We look at 8 films that contain indium in this table. The columns hold the mean nearest-neighbour distance and surface energy. Every value was calculated with SevenNet using SevenNet-0.

| crystal | crystal structure | film | mean nearest-neighbour distance (Å) | surface energy (J/m²) |
|---|---|---|---|---|
| Sc2InN3(10-10) | P-3m1 | 8.4 Å | 2.09 | 2.166 |
| YInN2(100) | P4/nmm | 8.6 Å | 2.29 | 1.537 |
| YScInN3(110) | I4mm | 7.1 Å | 2.27 | 0.826 |
| Li2ScInO4(100) | I-4m2 | 4.2 Å | 2.11 | 0.679 |
| Ga2InAs3(010) | Imm2 | 6.2 Å | 2.50 | 0.484 |
| Al2In3As4P(11-20) | R3m | 8.4 Å | 2.53 | 0.420 |
| KIn2AgSe2(11-20) | P-3m1 | 8.1 Å | 2.82 | 0.236 |
| InTe(001) | rock salt | 12.6 Å | 3.01 | 0.086 |

For InTe(001) the mean nearest-neighbour distance is 3.01 Å. No crystal in the table goes above that. For Sc2InN3(10-10) it is 2.09 Å, and none goes below. A rough rule holds in this set. A larger mean nearest-neighbour distance tends to come with a lower surface energy. Treat it as a tendency only. Here is a case that breaks the rule. YInN2(100) has a mean nearest-neighbour distance of 2.29 Å, Li2ScInO4(100) one of 2.11 Å. So the mean nearest-neighbour distance is larger for YInN2(100). Its surface energy is 1.537 J/m², though, and that is higher than 0.679 J/m² for Li2ScInO4(100). Look at one pair: Sc2InN3(10-10) and Li2ScInO4(100). The mean nearest-neighbour distance hardly differs (2.09 Å, 2.11 Å). The surface energy differs a good deal (2.166 J/m², 0.679 J/m²).